## Table of density of states near the Fermi level, maximum shift of a host atom and defect formation energy for point defects in crystals that contain molybdenum

For 11 point defects in crystals that contain molybdenum, the density of states near the Fermi level, maximum shift of a host atom and defect formation energy were calculated with PBEsol, using VASP, and the results are collected in the table.

| crystal | crystal structure | defect | DOS within 0.4 eV of the Fermi level (states/eV per atom) | max. shift of a host atom (Å) | defect formation energy (eV) |
|---|---|---|---|---|---|
| Al5CuWMo | P4/mmm | W-on-Mo antisite, cell of 32 atoms | 0.2 | 0.006 | 0.6 |
| Ti3MoSi4 | Pm | Ti-on-Mo antisite, cell of 32 atoms | 0.5 | 0.028 | −1.1 |
| Ti2Mo2CN | I-4m2 | Mo vacancy, cell of 29 atoms | 0.6 | 0.084 | 2.6 |
| TiWMoC2 | R3m | H interstitial, cell of 36 atoms | 0.5 | 0.090 | −0.5 |
| W3MoSi8 | P2/m | W-on-Si antisite (site 3 of 4), cell of 24 atoms | 0.3 | 0.093 | 4.0 |
| WMoAs2P2 | Cm | Mo vacancy, cell of 35 atoms | 0.3 | 0.124 | 2.8 |
| TaNb2Al12Mo | Pmmm | Al vacancy (site 3 of 6), cell of 31 atoms | 0.3 | 0.161 | 1.9 |
| MoS3 | Imma | Mo vacancy, cell of 31 atoms | 0.6 | 0.335 | 2.9 |
| TaWMoN3 | P3m1 | C interstitial, cell of 25 atoms | 0.4 | 0.537 | 4.1 |
| VMoN2 | P-6m2 | N interstitial, cell of 33 atoms | 0.5 | 0.602 | 3.0 |
| MoP | WC type | Mo interstitial, cell of 37 atoms | 0.4 | 1.997 | 9.1 |

No crystal here exceeds the Mo interstitial in MoP in defect formation energy, which reaches 9.1 eV, and none falls below the Ti-on-Mo antisite in Ti3MoSi4, which comes to −1.1 eV. In most pairs of crystals, the one with the higher defect formation energy also has the larger maximum shift of a host atom. The W-on-Si antisite in W3MoSi8 and the Al vacancy in TaNb2Al12Mo go against this tendency: the W-on-Si antisite in W3MoSi8 has the higher defect formation energy (4.0 eV against 1.9 eV), yet its maximum shift of a host atom is smaller, 0.093 Å against 0.161 Å. A mean defect formation energy of 0.3 eV is found for the 3 crystals that contain titanium, compared with 3.5 eV for all others. The defect energies are given for neutral defects, with atoms exchanged with the pure elements.